**Calculated densities of states near the Fermi level for crystals of space group P2/m**

Here are 8 crystals of space group P2/m with their densities of states near the Fermi level, calculated with LAK using VASP. All structures had been relaxed beforehand with r2SCAN. Unlike the other columns, the mean atomic mass is simply worked out from the formula.

```json
[
  {"crystal": "Ti2NbMoC4", "DOS within 0.2 eV of the Fermi level (states/eV per atom)": 0.35, "mean atomic mass (u)": 41.58},
  {"crystal": "Al5Cd3", "DOS within 0.2 eV of the Fermi level (states/eV per atom)": 0.33, "mean atomic mass (u)": 59.02},
  {"crystal": "TiPdTe2S2", "DOS within 0.2 eV of the Fermi level (states/eV per atom)": 0.38, "mean atomic mass (u)": 78.93},
  {"crystal": "ZrPdTe2S2", "DOS within 0.2 eV of the Fermi level (states/eV per atom)": 0.22, "mean atomic mass (u)": 86.16},
  {"crystal": "TiTaMo4", "DOS within 0.2 eV of the Fermi level (states/eV per atom)": 0.79, "mean atomic mass (u)": 102.10},
  {"crystal": "TiTa2W3", "DOS within 0.2 eV of the Fermi level (states/eV per atom)": 0.82, "mean atomic mass (u)": 160.21},
  {"crystal": "TiTa7", "DOS within 0.2 eV of the Fermi level (states/eV per atom)": 1.34, "mean atomic mass (u)": 164.31},
  {"crystal": "TiRe7", "DOS within 0.2 eV of the Fermi level (states/eV per atom)": 0.75, "mean atomic mass (u)": 168.92}
]
```

The highest density of states near the Fermi level belongs to TiTa7 (1.34 states/eV per atom), while ZrPdTe2S2 has the lowest (0.22 states/eV per atom). On the whole, the mean atomic mass rises with the density of states near the Fermi level in this table. Compare Ti2NbMoC4 with ZrPdTe2S2. The density of states near the Fermi level of Ti2NbMoC4 is higher (0.35 states/eV per atom against 0.22 states/eV per atom), and still its mean atomic mass of 41.58 u is lower than that of ZrPdTe2S2, which is 86.16 u. On average, the density of states near the Fermi level is 0.98 states/eV per atom for the 3 crystals that contain tantalum and 0.41 states/eV per atom for the others.